### Maximum atomic spin moments across a set of crystals that contain manganese

We calculated the maximum atomic spin moments of 18 crystals that contain manganese with WC, running the calculations in FLEUR. The table gathers the results. Before these calculations, the crystal structures had been relaxed with a different method, r2SCAN. Unlike the other values, the mean atomic mass is simply worked out from the formula of each crystal.

| crystal | structure | mean atomic mass (u) | max. spin moment of an atom (μB) |
|---|---|---|---|
| Mn2TeSe | P4/mmm | 79.11 | 4.3 |
| MnBeSe2 | P-4m2 | 55.47 | 4.2 |
| MgMnTeSe | Pmm2 | 71.45 | 4.1 |
| MnAu3 | Cu3Au type | 161.46 | 4.1 |
| MnPd | CsCl type | 80.68 | 4.0 |
| Mn2Sb | P4/nmm | 77.21 | 3.7 |
| MnNi6Sn | P4/mmm | 65.73 | 3.2 |
| MnCo2Sn | Heusler | 72.88 | 3.1 |
| MnCuO2 | I4_122 | 37.62 | 3.1 |
| MnInCo2 | Heusler | 71.91 | 3.0 |
| Mn2AlCo | F-43m | 48.95 | 2.8 |
| Mn4Al5Co | P4/mmm | 41.36 | 2.4 |
| MgMn6Ge3Sn3 | P-6m2 | 71.38 | 2.4 |
| Mn5Al4Ga | P4/mmm | 45.23 | 2.2 |
| Mn3AlC | Pm-3m | 40.76 | 2.0 |
| LuMn2Si2 | I4/mmm | 68.20 | 1.9 |
| MnAl2 | P4/mmm | 36.30 | 1.4 |
| Mn3Si | Pm-3n | 48.22 | 0.7 |

For maximum atomic spin moment, the table runs from 0.7 μB for Mn3Si up to 4.3 μB for Mn2TeSe. There is a tendency here, though not a strict law. A higher mean atomic mass generally goes with a larger maximum atomic spin moment. The trend breaks for LuMn2Si2 and MnCuO2: LuMn2Si2 has a higher mean atomic mass (68.20 u, against 37.62 u for MnCuO2), but the maximum atomic spin moment of LuMn2Si2 is smaller, at 1.9 μB against 3.1 μB. Averaged over the 3 crystals that contain selenium, the maximum atomic spin moment is 4.2 μB, compared with 2.7 μB for the remaining crystals. Compare MgMnTeSe and MgMn6Ge3Sn3. Their mean atomic mass is almost identical (71.45 u and 71.38 u), while their maximum atomic spin moment differs clearly (4.1 μB and 2.4 μB).